### Table of ionisation energy, electron affinity and band gap for films with (11-20) faces

Below are calculated values of ionisation energy, electron affinity and band gap for 16 films with (11-20) faces. The calculations used HSE06 in VASP 6.6.1. Before these calculations, each structure had been relaxed with PBEsol.

```
crystal            crystal structure                    film  ionisation energy (eV)  electron affinity (eV)  band gap (eV)
ZnS(11-20)                  wurtzite                   5.7 Å                   6.913                   2.884            4.0
MgZnSe2(11-20)                  P3m1                   8.2 Å                   6.689                   3.220            3.5
Al5Sb3P2(11-20)                    –  11 Å, P at the surface                   5.779                   3.843            1.9
Zn3SeS2(11-20)                  P3m1                   7.7 Å                   6.590                   3.130            3.5
Sn2TeS(11-20)                   R-3m                   4.3 Å                   5.129                   3.503            1.6
Ga2InSb3(11-20)                 P3m1                   8.8 Å                   4.953                   3.761            1.2
Zn2TeSe(11-20)                  P3m1                   4.1 Å                   6.346                   2.690            3.7
Ga2InSb2As(11-20)               P3m1                   8.6 Å                   5.060                   3.705            1.4
AgBiS2(11-20)                   R-3m                   8.3 Å                   5.652                   3.175            2.5
HgSe(11-20)                 wurtzite                   4.3 Å                   5.953                   3.749            2.2
SiGe(11-20)                     P3m1         5.9 Å, H-capped                   5.160                   2.971            2.2
Ge2TeS(11-20)                    R3m                   8.0 Å                   5.056                   3.890            1.2
Al3GaSb4(11-20)                  R3m                   4.4 Å                   5.477                   3.535            1.9
AlH3(11-20)                     R-3c                   4.4 Å                   7.128                   2.971            4.2
Al2PN(11-20)                     R3m                  10.3 Å                   5.326                   3.759            1.6
MgCdSeS(11-20)                   R3m                   6.2 Å                   6.604                   3.375            3.2
```

The band gap tends to fall as the electron affinity rises. Some crystals do not follow this. MgZnSe2(11-20) has a larger electron affinity than SiGe(11-20), at 3.220 eV against 2.971 eV. Yet its band gap is larger, at 3.5 eV against 2.2 eV. Split the table into the 4 crystals that contain zinc and the rest. The mean electron affinity is 2.981 eV for the first group and 3.520 eV for the second. The electron affinity is largest for Ge2TeS(11-20), with 3.890 eV. It is smallest for Zn2TeSe(11-20), with 2.690 eV.